Here are calculated density, density of states near the Fermi level and volume per atom for 15 crystals that contain cadmium. The calculations were done with PBE in VASP 6.6.1.

| crystal | structure | density (g/cm³) | DOS within 0.2 eV of the Fermi level (states/eV per atom) | volume per atom (Å³) |
|---|---|---|---|---|
| Cd5Te4S | I4/mmm | 6.661 | 0.33 | 27.535 |
| CdSnSb2 | R3m | 5.425 | 0.24 | 36.324 |
| NbCd3 | Cu3Au type | 8.909 | 0.45 | 20.045 |
| Zn4GaCdOs2 | R-3m | 11.365 | 0.39 | 15.052 |
| CdAuSn2 | P-6m2 | 8.783 | 0.47 | 25.844 |
| CdPbSeS | Pmm2 | 6.508 | 0.05 | 27.469 |
| Mg2CdSn2S5 | I4/mmm | 4.303 | 0.15 | 21.564 |
| Cd3SeC | Pmmm | 6.461 | 0.11 | 22.012 |
| CaCd2Ag4Sn | R-3m | 7.773 | 0.37 | 21.765 |
| Li4Al2CdPd | R3m | 3.991 | 0.33 | 15.633 |
| ZnCdO2 | R-3m | 7.332 | 0.02 | 11.878 |
| Cd2CuGeO4 | Cm | 6.005 | 0.31 | 14.690 |
| HoGa3Cd2Co | P-4m2 | 7.994 | 0.82 | 19.521 |
| Rb2CdSnBr6 | P4/mmm | 3.888 | 0.01 | 37.647 |
| Li2Cd4NiPt | R-3m | 8.790 | 0.38 | 16.939 |

Of all entries, Zn4GaCdOs2 has the highest density, at 11.365 g/cm³, and Rb2CdSnBr6 has the lowest, at 3.888 g/cm³. On the whole, density of states near the Fermi level rises with density in this table, with some exceptions. ZnCdO2 does not fit the trend. Compared with Li4Al2CdPd, its density is higher (7.332 g/cm³ against 3.991 g/cm³), while its density of states near the Fermi level is lower (0.02 states/eV per atom against 0.33 states/eV per atom).